**Survey of density of states near the Fermi level and lattice parameter a across crystals with the Heusler structure**

The 15 crystals with the Heusler structure considered here were each calculated with PBEsol, using VASP 6.6.1, and their density of states near the Fermi level and lattice parameter a are collected in the table.

```
crystal  DOS within 0.2 eV of the Fermi level (states/eV per atom)   a (Å)
Al2CoIr                                                      0.391  5.8393
LiZn2Ir                                                      0.277  5.9596
CoCu2Sn                                                      0.785  5.9658
MnNi2Sb                                                      0.545  5.9690
LiTiPd2                                                      0.843  6.0816
MnAlPd2                                                      0.471  6.0922
MnCu2Sb                                                      0.469  6.1927
TaAgRu2                                                      1.312  6.2265
CuAgAu2                                                      0.279  6.3007
Ta2RuRe                                                      0.648  6.3111
HfGaPd2                                                      0.570  6.3347
ScInPt2                                                      0.451  6.5082
TiInAu2                                                      0.592  6.5598
MgZnCd2                                                      0.317  6.7310
LiSnPb2                                                      0.566  7.4837
```

Among the crystals in the table, TaAgRu2 has the highest density of states near the Fermi level, at 1.312 states/eV per atom, and LiZn2Ir has the lowest density of states near the Fermi level, at 0.277 states/eV per atom. The data do not indicate a systematic dependence of the lattice parameter a on the density of states near the Fermi level.